**Calculated density of states near the Fermi level and maximum atomic spin moment of crystals of three elements**

The table below lists the density of states near the Fermi level and maximum atomic spin moment of 10 crystals of three elements. All values were calculated with revPBE in GPAW. The crystal structures themselves come from an earlier relaxation with PBE, a separate method.

```
crystal    structure  DOS within 0.2 eV of the Fermi level (states/eV per atom)  max. spin moment of an atom (μB)
MnCo2Pt         P4mm                                                      1.136                              3.19
FeCoNi2        F-43m                                                      1.107                              2.74
Fe3Co3Pt2      P-4m2                                                      0.959                              2.80
Mn3AlC         Pm-3m                                                      0.739                              1.34
GaFe2Co       P4/mmm                                                      0.718                              2.46
Mn3FeSi4          R3                                                      0.701                              0.86
Cr2AsP         P-6m2                                                      0.629                              2.18
MnCrP2         P-3m1                                                      0.609                              1.61
Rb4VS4         P-43m                                                      0.588                              0.95
MnMoP2         P-3m1                                                      0.525                              1.76
```

The highest density of states near the Fermi level belongs to MnCo2Pt (1.136 states/eV per atom), and the lowest to MnMoP2 (0.525 states/eV per atom). Crystals with a larger maximum atomic spin moment mostly have a higher density of states near the Fermi level as well. MnMoP2 and Mn3FeSi4 go against this. With 1.76 μB, MnMoP2 has the larger maximum atomic spin moment (for Mn3FeSi4 it is 0.86 μB), but the density of states near the Fermi level of MnMoP2, 0.525 states/eV per atom, is lower than that of Mn3FeSi4, 0.701 states/eV per atom. We can split the table into two groups: 4 crystals that contain cobalt, with a mean density of states near the Fermi level of 0.980 states/eV per atom, and the rest, with a mean of 0.632 states/eV per atom.